## Results for crystals of two elements: minimum optical phonon frequency, mean nearest-neighbour distance and bulk modulus

For 8 crystals of two elements, we calculated the minimum optical phonon frequency, mean nearest-neighbour distance and bulk modulus with PET-OMat-S, using UPET. The results are collected in the table below.

\begin{tabular}{lrrrr}
\hline
crystal & structure & min. optical phonon at Γ (cm⁻¹) & mean nearest-neighbour distance (Å) & bulk modulus (GPa) \\
\hline
Ru5Mo3 & R32 & 89.9 & 2.519 & 264.16 \\
TiNi3 & Cu3Au type & 199.6 & 2.546 & 193.76 \\
AuPd3 & Cu3Au type & 117.2 & 2.824 & 161.29 \\
Co3Ag & P-6m2 & 60.1 & 2.483 & 150.98 \\
MoGe3 & Pm-3n & 83.0 & 2.602 & 118.94 \\
Ni2Ag3 & C2/m & 91.1 & 2.568 & 116.91 \\
ZnAg3 & Cmmm & 30.6 & 2.878 & 86.38 \\
Th2Cu & I4/mcm & 12.5 & 3.022 & 65.30 \\
\hline
\end{tabular}

The mean nearest-neighbour distance ranges from 2.483 Å for Co3Ag to 3.022 Å for Th2Cu. Crystals with a larger mean nearest-neighbour distance mostly show a lower bulk modulus, although not every pair need follow this. TiNi3 and Co3Ag run against this pattern. TiNi3 has the larger mean nearest-neighbour distance (2.546 Å vs. 2.483 Å), and still its bulk modulus, 193.76 GPa, is higher than the 150.98 GPa found for Co3Ag. AuPd3 and Ni2Ag3 form a further exception. At 2.824 Å, AuPd3 has a larger mean nearest-neighbour distance than Ni2Ag3, which reaches 2.568 Å. Its bulk modulus, however, is higher than that of Ni2Ag3, with 161.29 GPa against 116.91 GPa.